The table covers 9 crystals that contain carbon. Each row gives the mean nearest-neighbour distance, density of states near the Fermi level and density as calculated with optB88-vdW in CP2K.

| crystal | structure | mean nearest-neighbour distance (Å) | DOS within 0.2 eV of the Fermi level (states/eV per atom) | density (g/cm³) |
|---|---|---|---|---|
| ZrTaC2 | R-3m | 2.27 | 0.285 | 10.3 |
| Hf2TiC3 | I4/mmm | 2.23 | 0.136 | 10.3 |
| Hf2Ti2C3N | R3m | 2.21 | 0.181 | 9.4 |
| Nb2W2C3 | I4/mmm | 2.14 | 0.520 | 11.6 |
| ZrMoC | I4_1md | 2.10 | 0.594 | 7.4 |
| Nb2Si2C3 | I4/mmm | 2.10 | 0.507 | 5.7 |
| TiMoC | I4_1md | 2.05 | 0.708 | 6.7 |
| MoSiC2 | R3m | 1.94 | 0.423 | 5.2 |
| Zn2Si2C3 | R3m | 1.93 | 0.189 | 4.6 |

ZrTaC2 has the largest mean nearest-neighbour distance in the table at 2.27 Å, and Zn2Si2C3 the smallest mean nearest-neighbour distance at 1.93 Å. There is a tendency for the mean nearest-neighbour distance to be larger where the density is higher. Nb2W2C3 and ZrTaC2 go against this: the density of Nb2W2C3 is higher (11.6 g/cm³ against 10.3 g/cm³), yet its mean nearest-neighbour distance is smaller (2.14 Å against 2.27 Å).